The following table covers 9 crystals of space group P4/mmm that contain nitrogen. It shows their calculated volume per atom and elastic constant C44, obtained with PBEsol in VASP 6.6.1.

| crystal | volume per atom (Å³) | C44 (GPa) |
|---|---|---|
| In2AgN | 23.9 | 0.92 |
| Ca2MgSbN | 20.3 | 66.31 |
| CaMg2PN | 16.4 | 59.21 |
| YScN2 | 12.8 | 141.29 |
| Sc3InN4 | 11.6 | 142.91 |
| ZrHfN2 | 11.6 | 122.56 |
| HfVCN | 10.4 | 173.11 |
| ScAlN2 | 9.9 | 201.35 |
| TiSiCN | 9.2 | 115.09 |

The largest volume per atom in this set belongs to In2AgN, and the smallest volume per atom belongs to TiSiCN. Their values are 23.9 Å³ and 9.2 Å³. Most crystals with a higher elastic constant C44 have a smaller volume per atom. This is a tendency, not a strict rule. Not every pair fits. Compare Sc3InN4 (elastic constant C44 142.91 GPa, volume per atom 11.6 Å³) with TiSiCN (elastic constant C44 115.09 GPa, volume per atom 9.2 Å³). The elastic constant C44 is higher for Sc3InN4, and yet the volume per atom is larger. We should keep one limit in mind. These calculations cannot tell us whether every crystal here can actually be made, and some exist only on paper.